Calculations with revTPSS in VASP supplied the band gaps shown for the 10 crystals of space group R3 in this table. Before these calculations, each structure was relaxed with PBEsol. The mean atomic mass needs no calculation of this kind, since it is fixed by the formula of each crystal.

| crystal | mean atomic mass (u) | band gap (eV) |
|---|---|---|
| Y3AlO6 | 38.97 | 4.71 |
| Li2TaNbO6 | 38.37 | 3.56 |
| AlGa2InO6 | 37.72 | 2.73 |
| KNaNb2O6 | 34.39 | 2.31 |
| GaInBi2O6 | 69.85 | 1.69 |
| Li2NbBiO6 | 41.18 | 1.65 |
| AlGa2InS6 | 47.36 | 1.36 |
| Hf3Ge3N8 | 61.82 | 1.32 |
| TiFe2BiO6 | 46.45 | 0.00 |
| AlGa2InSe6 | 75.51 | 0.00 |

There is a broad tendency for the mean atomic mass to move opposite to the band gap, so that a larger band gap mostly comes with a lower mean atomic mass. Not every pair follows it, however. For Y3AlO6 the band gap is 4.71 eV and for KNaNb2O6 it is 2.31 eV, so Y3AlO6 has the larger band gap, but its mean atomic mass of 38.97 u is higher than the 34.39 u found for KNaNb2O6. Another departure from the trend appears with GaInBi2O6 and TiFe2BiO6. Although the band gap of GaInBi2O6 is larger (1.69 eV compared with 0.00 eV for TiFe2BiO6), its mean atomic mass (69.85 u) is higher than that of TiFe2BiO6 (46.45 u). Going down the group, the band gap falls without interruption, as the series AlGa2InO6 2.73 eV, AlGa2InS6 1.36 eV, AlGa2InSe6 0.00 eV shows.